Calculated mean nearest-neighbour distance and surface energy of films with (100) faces

Each row of the table corresponds to one of 9 films with (100) faces and gives its mean nearest-neighbour distance and surface energy. The values were calculated with LDA using GPAW.

| crystal | crystal structure | film | mean nearest-neighbour distance (Å) | surface energy (J/m²) |
|---|---|---|---|---|
| CsPbBr3(100) | I4/mcm | 4.0 Å | 2.98 | 0.27 |
| InAu3(100) | Pmmn | 4.7 Å | 2.90 | 0.92 |
| GaTlSe2(100) | I4/mcm | 3.9 Å | 2.61 | 0.33 |
| LaGa3Pd(100) | I-4m2 | 4.2 Å | 2.57 | 1.29 |
| MnGaSn(100) | P4/nmm | 4.0 Å | 2.52 | 1.33 |
| WMoSi4(100) | C2/m | 7.8 Å | 2.51 | 2.70 |
| PtGe(100) | Pnma | 8.6 Å | 2.45 | 1.69 |
| Ga3Ru(100) | P4_2/mnm | 6.4 Å | 2.41 | 2.20 |
| CaBe2Ge2(100) | P4/nmm | 3.9 Å | 2.36 | 1.12 |

Looking at the surface energy and the mean nearest-neighbour distance side by side, one tends to fall as the other rises: a higher surface energy mostly comes with a smaller mean nearest-neighbour distance. Set against CaBe2Ge2(100), WMoSi4(100) breaks the pattern: with 2.70 J/m² its surface energy is higher than the 1.12 J/m² of CaBe2Ge2(100), but with 2.51 Å its mean nearest-neighbour distance is larger than the 2.36 Å of CaBe2Ge2(100).